The following values of density and net spin moment per atom for 7 crystals that contain copper are calculated, not measured. The calculations used PBE as implemented in VASP.

| crystal | structure | density (g/cm³) | net moment per atom (μB) |
|---|---|---|---|
| V2CuAuTe4 | P-6m2 | 6.50 | 0.518 |
| CoNi2Cu | P4mm | 8.94 | 0.677 |
| Ti4Al4NiCu3 | Pm | 5.19 | 0.346 |
| Co2Cu | I4/mmm | 8.90 | 1.055 |
| NaNiCuS2 | P3m1 | 4.11 | 0.198 |
| CoNi2Cu | R3m | 8.95 | 0.682 |
| Fe5Cu3 | I4/mmm | 8.22 | 1.601 |

On the whole, the net spin moment per atom tends to be larger where the density is higher. CoNi2Cu (P4mm) does not follow this pattern: its density is higher than that of Fe5Cu3 (8.94 g/cm³ against 8.22 g/cm³), yet its net spin moment per atom is smaller (0.677 μB against 1.601 μB). CoNi2Cu (R3m) has the highest density in the table, at 8.95 g/cm³, while NaNiCuS2 has the lowest, at 4.11 g/cm³. The 3 crystals that contain cobalt have a mean density of 8.93 g/cm³. For the remainder the mean is 6.01 g/cm³.